# Exercise: comparing effective electron mass, formation energy and minimum direct gap across crystals of three elements

Here we look at 11 crystals of three elements. Their effective electron mass, formation energy and minimum direct gap were calculated with PBE, using CP2K, and are collected in the table.

```
crystal   structure  electron mass (mₑ)  formation energy (eV/atom)  minimum direct gap (eV)
LuNbO4       Pmc2_1                2.97                      -3.002                      2.9
Al4GeO8        C2/m                0.41                      -2.636                      3.6
BaSnO2          R3m                1.15                      -1.766                      2.4
KTlI2         P-3m1                0.38                      -1.184                      3.0
NaAgS        I4/mmm                0.43                      -0.617                      2.4
SrCaH4       Pmn2_1                0.84                      -0.554                      3.9
Al4GaAs5        R3m                0.08                      -0.471                      1.1
Sr3ReH7    P6_3/mmc                0.91                      -0.415                      1.0
RuOsAs4        P2/m                0.32                      -0.244                      0.7
Al4InSb5        R3m                0.05                      -0.172                      0.6
HfSi4C5       I-4m2                0.31                      -0.152                      0.8
```

Looking down the formation energy column, the largest value belongs to HfSi4C5 (-0.152 eV/atom) and the smallest to LuNbO4 (-3.002 eV/atom). Crystals with a larger minimum direct gap mostly have a lower formation energy. Check SrCaH4 and LuNbO4 for yourself. SrCaH4 has the larger minimum direct gap (3.9 eV, against 2.9 eV for LuNbO4), yet its formation energy (-0.554 eV/atom) is higher than that of LuNbO4 (-3.002 eV/atom). Averaged over the 3 crystals that contain oxygen, the formation energy is -2.468 eV/atom, against -0.476 eV/atom for the remaining crystals.